This report covers 15 point defects in crystals that contain antimony. Their distance to the site's neighbours and change in volume per atom were obtained from PBE calculations carried out in VASP and are given in the following table.

| crystal | crystal structure | defect | mean distance to neighbours (Å) | change in volume (%) |
|---|---|---|---|---|
| CoSb3 | Im-3 | 12.5% Ru | 2.60 | 1.200 |
| Al2GaInSb4 | Pm | Ge-doped, cell of 32 atoms | 2.76 | 0.859 |
| AlSb | wurtzite | 5.56% Ge | 2.76 | 0.427 |
| InAlSb2 | P3m1 | Sn-doped, −1.2% biaxial strain in the (0001) plane, cell of 36 atoms | 2.90 | 0.926 |
| Li3Sb | Fm-3m | 4.17% Pb | 2.92 | 4.580 |
| GaInSb2 | P-4m2 | Zn-doped, cell of 32 atoms | 2.68 | -0.405 |
| K2Pb2SbP | P3m1 | Ge-doped, cell of 24 atoms | 2.88 | 0.914 |
| AlInSbP | P3m1 | 25% Mg | 2.67 | -3.016 |
| Ga5Sb4P | R3m | 6.67% Ge | 2.71 | 0.910 |
| Al3GaSb4 | R3m | Hg-doped, cell of 32 atoms | 2.80 | 0.945 |
| Al2GaSb3 | P3m1 | Cd-doped, cell of 24 atoms | 2.80 | 1.133 |
| Al3In2Sb5 | R3m | Pb-doped, cell of 30 atoms | 2.97 | 1.439 |
| SrCuSb | P6_3/mmc | Se-doped, cell of 24 atoms | 2.61 | -1.287 |
| Al3In3SbAs5 | Cm | 16.7% Zn | 2.51 | -0.229 |
| Al3GaSb2P2 | P-4m2 | C-doped, cell of 32 atoms | 2.04 | -3.511 |

- Of the crystals in the table, Pb-doped Al3In2Sb5 has the largest distance to the site's neighbours, at 2.97 Å, and C-doped Al3GaSb2P2 the smallest, at 2.04 Å.
- Crystals with a larger change in volume per atom tend to have a larger distance to the site's neighbours as well, although the relation is not strict.
- This does not hold for CoSb3 with 12.5% Ru and Ge-doped Al2GaInSb4. The change in volume per atom is 1.200 % for CoSb3 with 12.5% Ru and 0.859 % for Ge-doped Al2GaInSb4, while the distance to the site's neighbours is 2.60 Å and 2.76 Å, so the distance to the site's neighbours of CoSb3 with 12.5% Ru is smaller.
- Another exception concerns Al3In3SbAs5 with 16.7% Zn and AlInSbP with 25% Mg. With a change in volume per atom of -0.229 %, Al3In3SbAs5 with 16.7% Zn exceeds AlInSbP with 25% Mg (-3.016 %) in this respect, but its distance to the site's neighbours (2.51 Å) is smaller than that of AlInSbP with 25% Mg (2.67 Å).